Elastic constant C13 and mean nearest-neighbour distance across crystals of space group R-3m

The table below holds calculated values of elastic constant C13 and mean nearest-neighbour distance for 11 crystals of space group R-3m. All of them come from SevenNet-l3i5 runs in SevenNet 0.13.0.

```
crystal,C13 (GPa),mean nearest-neighbour distance (Å)
ZnSnTe2,32,2.9884
Hg6Sb3As,33,2.8821
LiDy4MnCd2,37,3.1039
GaPd3BiS2,38,2.5255
Lu4Zn2CuIr,67,2.9394
Ga3InCd2O8,104,2.0728
MgZn4Cd3O8,107,2.2116
ZnSiN2,122,2.0076
FeCoSi4,153,2.3155
Zr2Hf2TiO10,202,2.1532
CrMoC2,274,2.0965
```

ZnSiN2 shows the smallest mean nearest-neighbour distance, 2.0076 Å, and LiDy4MnCd2 the largest, 3.1039 Å. A larger mean nearest-neighbour distance tends to go with a lower elastic constant C13. FeCoSi4 breaks the pattern relative to Ga3InCd2O8. Its mean nearest-neighbour distance is larger (2.3155 Å against 2.0728 Å), and still its elastic constant C13 is higher (153 GPa against 104 GPa). Ga3InCd2O8 and CrMoC2 match closely in mean nearest-neighbour distance, 2.0728 Å against 2.0965 Å, but not in elastic constant C13, 104 GPa against 274 GPa. Such calculations leave open whether all these crystals can be made, and several of them exist only as calculated structures.